Data set of crystals that contain tin with minimum direct gaps

With PBE in FLEUR MaX-R8.1, the minimum direct gaps were calculated for 9 crystals that contain tin. The table collects the results. For the crystal structures, a prior relaxation with PBEsol was used. Unlike the other columns, the mean atomic mass was not calculated but taken from the formula.

| crystal | structure | minimum direct gap (eV) | mean atomic mass (u) |
|---|---|---|---|
| Si3SnO8 | Immm | 3.592 | 27.6 |
| TiSnO4 | Cmmm | 1.759 | 38.4 |
| GeSnO3 | Amm2 | 2.691 | 47.9 |
| SnO2 | Fd-3m | 1.656 | 50.2 |
| Ba2TiSnO6 | Fm-3m | 3.074 | 53.7 |
| Ba2SrSn3O9 | P4/mmm | 1.679 | 57.5 |
| ZnAg2SnS4 | I-42m | 0.228 | 66.0 |
| CsSnI2Br | P4/mmm | 0.170 | 117.1 |
| SnPb6Te7 | R-3 | 0.547 | 161.1 |

At the top end of the minimum direct gap range stands Si3SnO8 with 3.592 eV. The bottom end is CsSnI2Br with 0.170 eV. Across the table, a lower mean atomic mass is mostly found in crystals whose minimum direct gap is larger. One exception is Ba2TiSnO6: its minimum direct gap is larger than that of TiSnO4 (3.074 eV against 1.759 eV), yet its mean atomic mass is higher, at 53.7 u against 38.4 u. Of the entries, 6 contain oxygen. Their mean minimum direct gap is 2.409 eV, while the remaining crystals average 0.315 eV.